# Calculated maximum gap near the Fermi level, defect formation energy and outward shift of the neighbours of lead vacancies

Calculations with PBEsol in the unnamed plane-wave code were performed for 7 lead vacancies, and the resulting maximum gap near the Fermi level, defect formation energy and outward shift of the neighbours are collected in the table below.

```json
[
  {"crystal": "PbCl2", "crystal structure": "Pnma", "defect": "Pb vacancy, cell of 23 atoms", "max. gap near the Fermi level (eV)": 2.24, "defect formation energy (eV)": 0.54, "mean outward shift of neighbours (Å)": -0.112},
  {"crystal": "Pb4TeS3", "crystal structure": "Amm2", "defect": "Pb vacancy (site 1 of 3), cell of 31 atoms", "max. gap near the Fermi level (eV)": 0.28, "defect formation energy (eV)": 2.06, "mean outward shift of neighbours (Å)": -0.003},
  {"crystal": "PbTiO3", "crystal structure": "P4mm", "defect": "Pb vacancy, +2% biaxial strain in the (001) plane, cell of 39 atoms", "max. gap near the Fermi level (eV)": 1.85, "defect formation energy (eV)": 4.52, "mean outward shift of neighbours (Å)": 0.088},
  {"crystal": "Pb3Te2S", "crystal structure": "I4/mmm", "defect": "Pb vacancy (next to 4 S and 2 Te), cell of 29 atoms", "max. gap near the Fermi level (eV)": 0.75, "defect formation energy (eV)": 1.40, "mean outward shift of neighbours (Å)": 0.179},
  {"crystal": "TiSnPb2O6", "crystal structure": "P4mm", "defect": "Pb vacancy, cell of 39 atoms", "max. gap near the Fermi level (eV)": 1.84, "defect formation energy (eV)": 4.41, "mean outward shift of neighbours (Å)": 0.186},
  {"crystal": "MoPbO4", "crystal structure": "I4_1/a", "defect": "Pb vacancy, cell of 23 atoms", "max. gap near the Fermi level (eV)": 1.80, "defect formation energy (eV)": 5.19, "mean outward shift of neighbours (Å)": 0.228},
  {"crystal": "ScTaPb2O6", "crystal structure": "Amm2", "defect": "Pb vacancy, cell of 29 atoms", "max. gap near the Fermi level (eV)": 1.91, "defect formation energy (eV)": 3.96, "mean outward shift of neighbours (Å)": 0.240}
]
```

The defect formation energy and the maximum gap near the Fermi level do not appear to be related in any clear way here. A mean maximum gap near the Fermi level of 1.85 eV is found for the 4 crystals that contain oxygen, compared with 1.09 eV for the rest. The largest maximum gap near the Fermi level in the table is found for the Pb vacancy in PbCl2 (2.24 eV), the smallest for the Pb vacancy in Pb4TeS3 (0.28 eV).

The energies listed apply to neutral defects, where atoms are exchanged with the pure elements.